Crystals that contain bismuth: density, maximum zone-centre phonon frequency without LO shift and bulk modulus

Calculations with LDA in SIESTA were carried out for 11 crystals that contain bismuth. The table gives the resulting density, maximum zone-centre phonon frequency without LO shift and bulk modulus.

| crystal | structure | density (g/cm³) | max. phonon at Γ, no LO shift (cm⁻¹) | bulk modulus (GPa) |
|---|---|---|---|---|
| CsNa2Bi | Heusler | 5.08 | 131.6 | 20 |
| Bi2Te2Se | R-3m | 7.93 | 152.8 | 43 |
| Pt2Bi2Te5 | P-3m1 | 10.02 | 164.9 | 70 |
| Bi2Se3 | R-3m | 7.80 | 183.1 | 52 |
| BiSbTeSe2 | R3m | 7.18 | 185.6 | 49 |
| In2BiAs | P-4m2 | 6.59 | 198.5 | 47 |
| TaNbBi2 | Imm2 | 12.92 | 217.2 | 133 |
| Mg2Bi | P-6m2 | 5.65 | 224.8 | 41 |
| CaMg2Bi2 | P-3m1 | 5.88 | 241.0 | 42 |
| NaLi5Bi2 | P3m1 | 4.62 | 388.9 | 26 |
| LiBiO3 | R3c | 7.66 | 592.3 | 96 |

- On the whole, the bulk modulus is higher where the density is higher, though the tendency is not strict.
- Comparing Bi2Te2Se with BiSbTeSe2 gives a counterexample. The density is higher for Bi2Te2Se (7.93 g/cm³ against 7.18 g/cm³), while the bulk modulus is lower (43 GPa against 49 GPa).
- TaNbBi2 shows the highest density, 12.92 g/cm³, whereas NaLi5Bi2 shows the lowest, 4.62 g/cm³.